**Crystals of space group P4/mbm and their densities of states near the Fermi level**

Calculations with PBE in GPAW provided the densities of states near the Fermi level for the 7 crystals of space group P4/mbm in the following table. All calculations use structures relaxed beforehand with PBEsol. The column of mean atomic mass derives from the chemical formula rather than from the calculations.

```
crystal  mean atomic mass (u)  DOS within 0.2 eV of the Fermi level (states/eV per atom)
Ca3Hg2                    104                                                      0.790
Ta3Cd2                    154                                                      0.785
MnW2B2                     89                                                      0.463
Ta3Be2                    112                                                      0.769
Y2MgGe2                    69                                                      0.285
YB2C2                      27                                                      0.173
Nb2MnB2                    52                                                      0.524
```

In general, a higher mean atomic mass goes with a higher density of states near the Fermi level in this table, though not in every case. One case against the tendency: Ta3Cd2, with a higher mean atomic mass than Ca3Hg2 (154 u against 104 u), has a density of states near the Fermi level of 0.785 states/eV per atom, which is lower than the 0.790 states/eV per atom of Ca3Hg2. The 3 crystals that contain boron have a mean density of states near the Fermi level of 0.387 states/eV per atom, while the others average 0.657 states/eV per atom.